### Point defects in crystals that contain lithium: outward shift of the neighbours, maximum shift of a host atom and defect formation energy

GPAW 26.7.0 calculations with PBE supplied the outward shift of the neighbours, maximum shift of a host atom and defect formation energy of the 12 point defects in crystals that contain lithium tabulated below.

| crystal | crystal structure | defect | mean outward shift of neighbours (Å) | max. shift of a host atom (Å) | defect formation energy (eV) |
|---|---|---|---|---|---|
| LiBr | rock salt | Br-on-Li antisite, cell of 54 atoms | 0.230 | 0.454 | 8.1 |
| Li4BrCl3 | R-3m | Li vacancy (next to 6 Cl), cell of 31 atoms | 0.068 | 0.327 | 4.0 |
| Li4SiGeS6 | Cm | S vacancy (site 3 of 4), cell of 35 atoms | −0.064 | 0.632 | 2.5 |
| LiP5 | Pna2_1 | P vacancy (site 5 of 5), cell of 23 atoms | 0.061 | 0.416 | 0.9 |
| Li3Bi | Fm-3m | Bi vacancy, cell of 31 atoms | −0.091 | 0.185 | 0.8 |
| LiFeP | P4/nmm | Li-on-Fe antisite, cell of 24 atoms | 0.111 | 0.111 | 0.7 |
| LiBe2 | cubic Laves | Li-on-Be antisite, cell of 48 atoms | 0.100 | 0.126 | 0.5 |
| Li | bcc | Li vacancy, cell of 31 atoms | −0.168 | 0.168 | 0.5 |
| Li2ZnSi3 | P3m1 | Li-on-Si antisite (next to 3 Li and 4 Si), cell of 24 atoms | −0.148 | 0.554 | 0.3 |
| Na2LiGaAs2 | Cmce | Li-on-Na antisite (site 2 of 2), cell of 24 atoms | −0.022 | 0.062 | 0.1 |
| LiZn3 | P6_3/mmc | Zn-on-Li antisite, cell of 24 atoms | 0.019 | 0.025 | −0.1 |
| Li2Zn2AsP | R3m | Li-on-Zn antisite (10-fold site), +1.2% biaxial strain in the (0001) plane, cell of 24 atoms | −0.012 | 0.068 | −0.2 |

The defect formation energy ranges from −0.2 eV for the Li-on-Zn antisite in Li2Zn2AsP to 8.1 eV for the Br-on-Li antisite in LiBr. A larger maximum shift of a host atom goes, on the whole, with a higher defect formation energy. The Li-on-Si antisite in Li2ZnSi3 runs against this tendency: its maximum shift of a host atom of 0.554 Å is larger than that of the Bi vacancy in Li3Bi (0.185 Å), yet its defect formation energy, 0.3 eV, is lower than the 0.8 eV of the Bi vacancy in Li3Bi. In the comparison of the S vacancy in Li4SiGeS6 with the Br-on-Li antisite in LiBr, too, the tendency does not hold. With 0.632 Å, the S vacancy in Li4SiGeS6 has the larger maximum shift of a host atom of the two (the Br-on-Li antisite in LiBr: 0.454 Å), yet its defect formation energy of 2.5 eV is lower than the 8.1 eV found for the Br-on-Li antisite in LiBr.

Defect energies are given for neutral defects, with atoms exchanged with the pure elements.